Crystals of space group R-3m: elastic constant C44 and Debye temperature

For 11 crystals of space group R-3m, we calculated the elastic constant C44 and Debye temperature with PBE, running VASP. Here is what came out.

```
crystal    C44 (GPa)  elastic Debye temperature (K)
InP             24.9                            284
Pb2SeS          41.4                            209
CaGe2           37.0                            312
CsRbH2           8.4                            167
MnS             41.1                            403
NaInF4          30.2                            324
Ge2SeS          61.9                            360
Sn2SeS          43.7                            259
AgHF2            3.8                            148
CdPb3S4         27.0                            201
CsLi6BiO6       47.7                            470
```

As a rough rule here, the higher the Debye temperature, the higher the elastic constant C44. A case that breaks the pattern is NaInF4 next to Pb2SeS. Its Debye temperature is higher, 324 K compared with 209 K, and still its elastic constant C44 is lower, 30.2 GPa compared with 41.4 GPa. A further exception is CaGe2 compared with Sn2SeS. Although the Debye temperature of CaGe2 is higher (312 K versus 259 K), its elastic constant C44 is lower (37.0 GPa versus 43.7 GPa). Here is the Debye temperature along one group: Ge2SeS 360 K, Sn2SeS 259 K, Pb2SeS 209 K. It decreases at every step. The Debye temperature ranges from 148 K for AgHF2 up to 470 K for CsLi6BiO6.